The table gives Young's modulus and bulk modulus for 9 crystals of space group P-43m, calculated with PET-OMAD-S in UPET 0.3.1.

```json
[
  {"crystal": "NbAu3Se4", "Young's modulus (GPa)": 46.50, "bulk modulus (GPa)": 36.07},
  {"crystal": "Si3Ge4Pb", "Young's modulus (GPa)": 78.87, "bulk modulus (GPa)": 66.21},
  {"crystal": "Zn3HgSe4", "Young's modulus (GPa)": 63.79, "bulk modulus (GPa)": 59.06},
  {"crystal": "Li4MgZn3As4", "Young's modulus (GPa)": 94.39, "bulk modulus (GPa)": 53.88},
  {"crystal": "Ga4PN3", "Young's modulus (GPa)": 198.72, "bulk modulus (GPa)": 141.10},
  {"crystal": "Zn4TeO3", "Young's modulus (GPa)": 67.55, "bulk modulus (GPa)": 103.24},
  {"crystal": "Zn4SeO3", "Young's modulus (GPa)": 76.48, "bulk modulus (GPa)": 113.37},
  {"crystal": "Zn4SO3", "Young's modulus (GPa)": 90.23, "bulk modulus (GPa)": 119.69},
  {"crystal": "MgZn3Te4", "Young's modulus (GPa)": 51.51, "bulk modulus (GPa)": 44.59}
]
```

The highest bulk modulus is that of Ga4PN3, at 141.10 GPa, and the lowest is that of NbAu3Se4, at 36.07 GPa. As a rule, though not in every case, the crystals with a higher bulk modulus also have a higher Young's modulus. The tendency fails for Zn4TeO3 and Li4MgZn3As4: bulk modulus 103.24 GPa against 53.88 GPa, Young's modulus 67.55 GPa against 94.39 GPa. The crystal with the higher bulk modulus, Zn4TeO3, has the lower Young's modulus. The 3 crystals that contain oxygen have a mean bulk modulus of 112.10 GPa, the others one of 66.82 GPa.